The workflow computed mean nearest-neighbour distance and work function for 11 films that contain silver. It used PBEsol as the method and VASP as the program. The results are collected in the following table.

| crystal | crystal structure | film | mean nearest-neighbour distance (Å) | work function (eV) |
|---|---|---|---|---|
| LaAgSb2(100) | P4/nmm | 8.8 Å | 2.89 | 3.9 |
| MgAg3(111) | – | 9 Å, Ag at the surface | 2.85 | 4.4 |
| ScAg(110) | – | 10 Å, Sc at the surface | 2.83 | 3.6 |
| Al3Ag(111) | Cu3Au type | 9.3 Å | 2.82 | 4.1 |
| Al2Ag3(0001) | – | 12 Å, Al at the surface | 2.82 | 4.2 |
| ZnAg3(111) | Cu3Au type | 6.9 Å | 2.81 | 4.6 |
| Ta3Ag(001) | – | 13 Å, Ag at the surface | 2.81 | 4.4 |
| LiMgAg(001) | – | 10 Å, Li at the surface | 2.78 | 2.7 |
| Mg2AgPt(110) | P4/mmm | 4.4 Å | 2.72 | 3.8 |
| CoAg2Sn(110) | F-43m | 4.5 Å | 2.62 | 4.4 |
| NaCo2AgO4(010) | C2/m | 4.3 Å | 1.93 | 4.0 |

Of all crystals in the table, LaAgSb2(100) has the largest mean nearest-neighbour distance, with 2.89 Å. NaCo2AgO4(010) has the smallest, with 1.93 Å. In this table, the work function and the mean nearest-neighbour distance show no clear relation.